# On the surface energy, ionisation energy and electron affinity of films with (001) faces

For 8 films with (001) faces, the surface energy, ionisation energy and electron affinity were computed with VASP using r2SCAN. The values are collected in the table below.

```
crystal      crystal structure    film  surface energy (J/m²)  ionisation energy (eV)  electron affinity (eV)
NbNiO4(001)               P2/c   7.5 Å                  1.267                   7.313                   6.948
SnO2(001)             P4_2/mnm   6.4 Å                  2.013                   7.181                   5.822
TaNO(001)               P2_1/c  10.3 Å                  1.837                   7.191                   4.980
SiGeO4(001)               P2_1   7.0 Å                  1.736                   8.364                   4.853
Ag2Te(001)              P2_1/c  11.4 Å                  0.417                   4.279                   4.156
PbS(001)             rock salt  11.8 Å                  0.177                   4.644                   2.885
LiH(001)             rock salt   4.0 Å                  0.383                   4.314                   1.544
NaH(001)             rock salt  11.9 Å                  0.255                   4.414                   0.561
```

Crystals with a higher ionisation energy tend to have a larger electron affinity as well. A comparison of SiGeO4(001) with SnO2(001) runs the other way. With 8.364 eV against 7.181 eV, the ionisation energy of SiGeO4(001) is higher, while its electron affinity, 4.853 eV against 5.822 eV, is smaller. A close match in ionisation energy does not guarantee a similar electron affinity. For Ag2Te(001) and LiH(001), the ionisation energy is 4.279 eV and 4.314 eV, whereas the electron affinity is 4.156 eV and 1.544 eV.